Each row below is one of 10 crystals of space group I-4m2, with its volume per atom and longitudinal speed of sound as calculated by VASP 6.6.1 using PBE.

```
crystal    volume per atom (Å³)  longitudinal speed of sound (km/s)
Al3AsP2                   21.71                                 7.0
In3AsP2                   27.47                                 4.4
AlIn2SbP2                 27.21                                 4.6
Ga3AsP2                   21.76                                 5.5
Na2LaLuO4                 14.73                                 5.2
Al3P2N                    16.77                                 8.3
In5Sb3As2                 33.70                                 3.6
ZrFePdSi2                 14.85                                 6.5
MnSe                      24.51                                 3.8
In5As2P3                  27.68                                 4.3
```

Of all entries, In5Sb3As2 has the lowest longitudinal speed of sound and Al3P2N the highest, at 3.6 km/s and 8.3 km/s respectively. There is a general trend in the table for the volume per atom to be smaller where the longitudinal speed of sound is higher. One exception is Al3AsP2. Its longitudinal speed of sound is higher than that of Na2LaLuO4 (7.0 km/s against 5.2 km/s), yet its volume per atom is larger (21.71 Å³ against 14.73 Å³). Along Al3AsP2 7.0 km/s, Ga3AsP2 5.5 km/s, In3AsP2 4.4 km/s, where one element descends its group, the longitudinal speed of sound drops steadily from one member to the next. Of the crystals in the table, 3 contain aluminium. Their mean longitudinal speed of sound is 6.6 km/s, while the rest average 4.8 km/s.